The table below lists the volume per atom and Young's modulus of 15 crystals that contain niobium, all calculated with SevenNet-l3i5 in SevenNet.

\begin{tabular}{lrrr}
\hline
crystal & structure & volume per atom (Å³) & Young's modulus (GPa) \\
\hline
Li2TaNbSe6 & R3 & 22.61 & 31 \\
ScNbSi4 & Amm2 & 15.86 & 159 \\
ZrNbSiC & R3m & 15.14 & 211 \\
Ba2SrZr2Nb2O12 & R-3m & 14.94 & 228 \\
TiNbSi4 & F222 & 14.50 & 181 \\
SrCaNb2O6 & Imm2 & 13.19 & 143 \\
NbCu2BiO6 & R-3 & 13.07 & 88 \\
Li4Ta3NbGe4O20 & Pm & 12.67 & 121 \\
Sr2NbAlO6 & P4/mmm & 12.50 & 243 \\
TaNb2C3 & Amm2 & 11.73 & 365 \\
Ta2NbC3 & C2/m & 11.32 & 409 \\
Ta2NbCN2 & P3m1 & 11.20 & 411 \\
TiTaNbC3 & P-3m1 & 10.97 & 416 \\
Ti2Ta3NbC6 & Pm & 10.94 & 437 \\
TiNbN2 & Pmm2 & 10.55 & 364 \\
\hline
\end{tabular}

A larger volume per atom usually goes with a lower Young's modulus in this table. A case that does not fit is the comparison of ZrNbSiC (volume per atom 15.14 Å³, Young's modulus 211 GPa) with NbCu2BiO6 (volume per atom 13.07 Å³, Young's modulus 88 GPa), where the larger volume per atom is accompanied by a higher Young's modulus. The highest Young's modulus in the table belongs to Ti2Ta3NbC6 (437 GPa), and the lowest to Li2TaNbSe6 (31 GPa). For the 6 entries that contain carbon, the Young's modulus averages 375 GPa. The corresponding mean for the other entries is 173 GPa.